Shear modulus and transverse speed of sound, calculated for crystals of space group Pmm2

Calculated values of shear modulus and transverse speed of sound are given for 11 crystals of space group Pmm2. The calculations used SevenNet-l3i5 in SevenNet.

| crystal | shear modulus (GPa) | transverse speed of sound (km/s) |
|---|---|---|
| Al3GaSb2As2 | 23.2 | 2.361 |
| Ti2WMoSi4 | 59.5 | 2.961 |
| In3SbAsP | 20.9 | 2.014 |
| TiSnPb2O6 | 25.1 | 1.825 |
| CdAg2Pb | 5.3 | 0.733 |
| TiNbW2Si4 | 55.4 | 2.540 |
| Al5InSb2As4 | 24.4 | 2.439 |
| Si7Sn | 39.0 | 3.627 |
| TaMoC2 | 151.4 | 3.639 |
| AlIn5As4N2 | 21.1 | 1.915 |
| Mg3Cd3Cu2O8 | 41.8 | 2.616 |

Of all the entries, TaMoC2 has the highest shear modulus, at 151.4 GPa. The lowest shear modulus, 5.3 GPa, is found for CdAg2Pb. Where the shear modulus is higher, the transverse speed of sound is mostly higher too. For TiSnPb2O6 and Al3GaSb2As2 the order is different: TiSnPb2O6 has the higher shear modulus (25.1 GPa versus 23.2 GPa), while its transverse speed of sound (1.825 km/s) is lower than that of Al3GaSb2As2 (2.361 km/s).